### Computed gap between filled and empty levels and maximum atomic spin moment, point defects in crystals that contain bismuth

This table holds gap between filled and empty levels and maximum atomic spin moment of 10 point defects in crystals that contain bismuth, all worked out by calculation in VASP 6.6.1 with r2SCAN. Geometries come from an earlier relaxation with PBEsol.

| crystal | crystal structure | defect | gap between filled and empty levels (eV) | max. spin moment of an atom (μB) |
|---|---|---|---|---|
| Si3Bi4O12 | I-43d | Si-on-Bi antisite, cell of 38 atoms | 2.588 | 0.34 |
| Ti4Bi2O11 | C2/m | V-doped, cell of 34 atoms | 0.935 | 0.90 |
| AlBiO3 | R3c | Pb-doped, cell of 40 atoms | 0.181 | 0.21 |
| SrBi2O6 | P-31m | Bi vacancy, cell of 26 atoms | 0.127 | 0.46 |
| Li3BiS3 | R3c | 25% Pb | 0.077 | 0.18 |
| Bi2SO2 | I4/mmm | Bi vacancy, cell of 24 atoms | 0.000 | 0.32 |
| Na3Bi | Fm-3m | Ge-doped, cell of 32 atoms | 0.000 | 0.24 |
| BiFeO3 | R3c | As-doped, cell of 30 atoms | 0.000 | 3.94 |
| SrBiTe2F | – | Bi-on-Sr antisite, sheet, cell of 20 atoms | 0.000 | 0.37 |
| BiSbTe3 | – | Mn-doped, sheet, cell of 20 atoms | 0.000 | 3.93 |

In this set, the maximum atomic spin moment does not follow the gap between filled and empty levels in any clear way.